Listed below are 15 crystals that contain arsenic with their formation energy and volume per atom. The values were calculated in Quantum ESPRESSO at the PBEsol level.

| crystal | formation energy (eV/atom) | volume per atom (Å³) |
|---|---|---|
| LiAsO3 (R-3c) | −1.377 | 10.993 |
| CsYNi4As4 (C2/m) | −0.526 | 19.935 |
| Ga4Cu2AsPSe4 (C222) | −0.412 | 21.424 |
| K4ZnAsP (R3m) | −0.400 | 33.917 |
| AlGa3As3P (Pm) | −0.364 | 22.074 |
| Ga3In2As5 (R3m) | −0.239 | 24.903 |
| AlIn5As5P (Pm) | −0.228 | 26.731 |
| Tl2Pt10AsP (Pmmm) | −0.195 | 16.112 |
| AlPt2Ir2As (P4mm) | −0.190 | 15.375 |
| AlGa3BiAs3 (Pm) | −0.186 | 24.860 |
| CrAs (NiAs type) | −0.146 | 15.407 |
| BaNa6As (R-3m) | −0.087 | 34.031 |
| Mo2AsC (Pmm2) | −0.022 | 13.028 |
| CdHg3As8 (C222) | 0.043 | 25.132 |
| GaTlAs2 (P4/mmm) | 0.246 | 21.463 |

No crystal in the table had a volume per atom above that of BaNa6As, which was 34.031 Å³, or below that of LiAsO3, which was 10.993 Å³. The formation energy and the volume per atom appeared unrelated across the table.

These calculations did not establish that all of the crystals can be made. Some of them have been described only on paper.